# Point defects in crystals that contain tin: distance to the site's neighbours and change in volume per atom

Listed below are 13 point defects in crystals that contain tin together with their distance to the site's neighbours and change in volume per atom, each obtained from a PBEsol calculation in VASP.

| crystal | crystal structure | defect | mean distance to neighbours (Å) | change in volume (%) |
|---|---|---|---|---|
| Sn4Se3S5 | Cm | 25% Bi | 2.776 | 3.3 |
| Si3Ge4Sn | P-43m | Al-doped, cell of 32 atoms | 2.436 | -1.2 |
| SiGeSn2O8 | Cmmm | Bi-doped, cell of 24 atoms | 2.164 | 3.6 |
| Ta3Nb3Sn2 | Pmm2 | 8.33% Zr | 3.084 | 0.7 |
| SiSn | P3m1 | 16.7% Al | 2.673 | 1.6 |
| SnC | R3m | 14.3% Ga | 2.097 | -2.9 |
| Cd6SnSb | P4/mmm | 16.7% Pb | 3.248 | 4.2 |
| NaSn5 | P-42_1m | 5% Cd | 2.850 | 0.8 |
| SnPb2Se3 | P-3m1 | Cl-doped, cell of 24 atoms | 3.110 | 1.1 |
| Ge3Sn | P6_3mc | 12.5% Al | 2.476 | -1.4 |
| MgSnN2 | P3m1 | 5.56% O | 2.189 | 0.8 |
| Si7Sn | P-4m2 | 3.57% Ga | 2.395 | 0.4 |
| TiSn3Se4S4 | Cm | 25% P | 2.323 | 9.5 |

There is no evident trend linking the distance to the site's neighbours to the change in volume per atom across these entries. Splitting the table, the 3 entries that contain selenium average 4.6 % in change in volume per atom, compared with 0.7 % for the others. At 9.5 %, the change in volume per atom of TiSn3Se4S4 with 25% P exceeds that of every other entry, and at -2.9 %, the change in volume per atom of SnC with 14.3% Ga is below all the rest.